This entry collects the elastic constant C12, volume per atom, minimum optical phonon frequency and elastic constant C44 of 14 crystals of space group I-4m2. The values are results of PBE calculations performed with GPAW 26.7.0.

\begin{tabular}{lrrrr}
\hline
crystal & C12 (GPa) & volume per atom (Å³) & min. optical phonon at Γ (cm⁻¹) & C44 (GPa) \\
\hline
HfGeO4 & 94.7 & 12.7 & 135.4 & 46.61 \\
YCoCuP2 & 69.0 & 14.5 & 127.5 & 88.42 \\
Al2TlP3 & 29.3 & 23.1 & 65.2 & 49.17 \\
Al2GaAsP2 & 28.7 & 21.9 & 94.5 & 56.84 \\
Si5Sn & 28.4 & 22.7 & 85.7 & 60.38 \\
Zn2CdSe2S & 27.6 & 24.2 & 48.6 & 30.77 \\
MgZn2Se2S & 25.7 & 23.4 & 65.4 & 29.77 \\
In3AsP2 & 24.0 & 27.3 & 54.4 & 38.68 \\
AlIn2As3 & 22.8 & 27.3 & 50.6 & 38.07 \\
Al2GaSb2As & 20.4 & 27.7 & 57.1 & 40.08 \\
MgHg2Te3 & 18.9 & 35.9 & 21.6 & 17.47 \\
Si2Ge3Sn & 18.5 & 24.4 & 60.2 & 53.19 \\
Al3BiSb2 & 17.9 & 31.1 & 48.9 & 33.89 \\
AlIn2Sb3 & 17.6 & 33.9 & 39.5 & 28.02 \\
\hline
\end{tabular}

In general, a larger volume per atom is accompanied by a lower minimum optical phonon frequency, though the relation is not strict. An exception is found in Al2GaSb2As and Zn2CdSe2S. The volume per atom of Al2GaSb2As is larger (27.7 Å³ against 24.2 Å³), but its minimum optical phonon frequency, at 57.1 cm⁻¹, is higher than that of Zn2CdSe2S, at 48.6 cm⁻¹. Densities obtained with PBE are usually slightly too low, because the calculated volumes exceed the measured ones by a small amount.